Crystals that contain gallium: density and basal-plane lattice thermal conductivity at 300 K

Below are density and basal-plane lattice thermal conductivity at 300 K for 10 crystals that contain gallium. These are calculated values, obtained with PET-OMAD-S in UPET.

| crystal | structure | density (g/cm³) | basal-plane lattice thermal conductivity at 300 K (W/(m K)) |
|---|---|---|---|
| Ga3Os | P4_2/mnm | 9.4 | 5.76 |
| Ga3Ru | P4_2/mnm | 7.4 | 5.28 |
| Ga2O3 | R3m | 6.1 | 6.78 |
| AlGa2In2Sb5 | R3m | 5.4 | 10.25 |
| Al2GaN3 | P4/nmm | 5.3 | 21.14 |
| Sc3GaN4 | R-3m | 5.1 | 12.19 |
| Al2GaSb3 | I-4m2 | 4.7 | 33.35 |
| Zn2GaCuS4 | I-42m | 4.3 | 17.77 |
| AlGa2SbP2 | I-4m2 | 4.3 | 20.92 |
| Al2GaAs3 | I-4m2 | 4.2 | 35.77 |

The basal-plane lattice thermal conductivity at 300 K ranges from 5.28 W/(m K) for Ga3Ru to 35.77 W/(m K) for Al2GaAs3. Crystals with a higher basal-plane lattice thermal conductivity at 300 K mostly have a lower density. The tendency does not hold for Al2GaN3 and Zn2GaCuS4. Here Al2GaN3 has the higher basal-plane lattice thermal conductivity at 300 K, 21.14 W/(m K) against 17.77 W/(m K), but a higher density, 5.3 g/cm³ against 4.3 g/cm³. Of the crystals listed, 5 contain aluminium. Their mean basal-plane lattice thermal conductivity at 300 K is 24.29 W/(m K), against 9.56 W/(m K) for the others. Calculations of this kind do not show whether all of these crystals can be made. Some exist only on paper.